The density and volume per atom of crystals that contain chlorine from calculation

I ran PBE calculations in VASP for 13 crystals that contain chlorine, and the table gives their density and volume per atom. Unlike the other columns, the mean atomic mass follows from the formula alone and needs no calculation.

```
crystal                    density (g/cm³)  volume per atom (Å³)  mean atomic mass (u)
Tl3ICl2 (Amm2)                        5.45                  41.2                135.16
WCl (Cmmm)                           10.80                  16.9                109.65
GeCl3 (I4/mmm)                        3.01                  24.7                 44.75
Li5Cl3 (Im-3m)                        1.54                  18.9                 17.63
WGeCl3 (cubic perovskite)             4.89                  24.6                 72.56
CaClF (P4/nmm)                        2.96                  17.7                 31.51
CdCl3 (Pm-3n)                         4.26                  21.3                 54.69
Nd3BeCl (P4/mmm)                      4.47                  35.5                 95.44
Sr3Cl4 (Pm-3m)                        3.13                  30.6                 57.81
HfHCl3 (Pc)                           2.68                  35.4                 57.17
Er4Cl (P4/mmm)                        6.36                  36.8                140.90
SrCl2 (I-4m2)                         3.00                  29.2                 52.84
Pb3Cl2 (P-62m)                        4.24                  54.2                138.50
```

Of the crystals in the table, WCl has the highest density, at 10.80 g/cm³, and Li5Cl3 has the lowest density, at 1.54 g/cm³. The mean atomic mass and the density tend to move together in this set: crystals with a higher mean atomic mass usually have a higher density. HfHCl3 does not follow this: its mean atomic mass is higher than that of GeCl3 (57.17 u against 44.75 u), yet its density is lower (2.68 g/cm³ against 3.01 g/cm³). Although the atoms of HfHCl3 are heavier, it is less dense than GeCl3. The reason is the volume per atom: 35.4 Å³ for HfHCl3 against 24.7 Å³ for GeCl3. Pb3Cl2 and WGeCl3 likewise do not follow the tendency. With 138.50 u against 72.56 u, Pb3Cl2 has the higher mean atomic mass, while its density, 4.24 g/cm³, is lower than the 4.89 g/cm³ of WGeCl3. I find Pb3Cl2 to be less dense than WGeCl3 although its atoms are heavier on average. The larger volume per atom accounts for this: 54.2 Å³ for Pb3Cl2 and 24.6 Å³ for WGeCl3.